**Lattice parameter a and density of states near the Fermi level for crystals of the Cu3Au type**

This table holds calculated lattice parameter a and density of states near the Fermi level for 8 crystals of the Cu3Au type. The calculations used WC as implemented in Quantum ESPRESSO 7.5.

| crystal | a (Å) | DOS within 0.2 eV of the Fermi level (states/eV per atom) |
|---|---|---|
| Al3Rh | 3.8458 | 0.318 |
| YTl3 | 4.6830 | 0.465 |
| TaRh3 | 3.8567 | 0.530 |
| YPb3 | 4.8073 | 0.588 |
| ScPt3 | 3.9593 | 0.667 |
| MnNi3 | 3.5103 | 1.045 |
| TaPt3 | 3.9601 | 1.274 |
| AuPd3 | 3.9401 | 1.307 |

No clear relation between the lattice parameter a and the density of states near the Fermi level is seen in this table. For ScPt3 and TaPt3 the lattice parameter a agrees closely (3.9593 Å, 3.9601 Å), while the density of states near the Fermi level differs clearly (0.667 states/eV per atom, 1.274 states/eV per atom). Of all entries, YPb3 shows the largest lattice parameter a (4.8073 Å) and MnNi3 the smallest lattice parameter a (3.5103 Å).